The table below lists the maximum gap near the Fermi level and change in volume per atom of 6 point defects in crystals that contain sulfur, calculated with r2SCAN+D3(BJ) in the unnamed plane-wave code.

```
crystal    crystal structure                      defect  max. gap near the Fermi level (eV)  change in volume (%)
HfSnSe2S2               P3m1  Te-doped, cell of 24 atoms                                0.63                   2.0
Cu2ZnSnS4                I-4  As-doped, cell of 32 atoms                                0.29                   2.5
HfS3                  P2_1/m  Bi-doped, cell of 32 atoms                                0.32                   2.8
W3MoS8                  Pmm2  As-doped, cell of 24 atoms                                0.74                  -0.1
SiS2                    Ibam  Al-doped, cell of 48 atoms                                3.05                   0.0
SnS2                  P6_3mc                    12.5% Se                                1.29                  -0.8
```

A larger change in volume per atom tends to go with a smaller maximum gap near the Fermi level, although the relation is not strict. Compared with As-doped Cu2ZnSnS4, Bi-doped HfS3 has a larger change in volume per atom (2.8 % versus 2.5 %) but a larger maximum gap near the Fermi level (0.32 eV versus 0.29 eV), contrary to the general pattern. At 2.8 %, Bi-doped HfS3 has the largest change in volume per atom in the table, and SnS2 with 12.5% Se, at -0.8 %, has the smallest.